# Calculated band gap and density of crystals that contain scandium

This table contains 9 crystals that contain scandium. Their band gap and density were computed in VASP 6.6.1 with optPBE-vdW. The mean atomic mass is included for reference and follows from the formula rather than from the calculations.

```
crystal      structure  band gap (eV)  density (g/cm³)  mean atomic mass (u)
ScMn3S4           R-3m            0.0              4.0                    42
ScAl3N4           Amm2            3.1              3.1                    23
Sc3AgAs2Te2      P-4m2            0.9              4.6                    81
ScZr3S4          Pm-3m            0.0              5.1                    56
ScN           P4_2/mnm            2.1              3.2                    29
ScGe2SbTe5        P3m1            0.5              5.8                   106
Ca2ScBiO6          R-3            2.0              5.2                    43
CuScO2            R-3m            2.3              4.4                    35
Sc3AlN4           Amm2            2.3              3.2                    27
```

Where the mean atomic mass is higher, the density is mostly higher too. An exception is found in Sc3AgAs2Te2 and Ca2ScBiO6: the mean atomic mass of Sc3AgAs2Te2 is higher (81 u against 43 u), yet its density is lower (4.6 g/cm³ against 5.2 g/cm³). Heavier atoms are found in Sc3AgAs2Te2 than in Ca2ScBiO6, yet Sc3AgAs2Te2 is the less dense. Density equals the mean atomic mass divided by the volume per atom, and the volume per atom of Sc3AgAs2Te2, 29.279 Å³, is sufficiently larger than that of Ca2ScBiO6, 13.677 Å³, to explain this.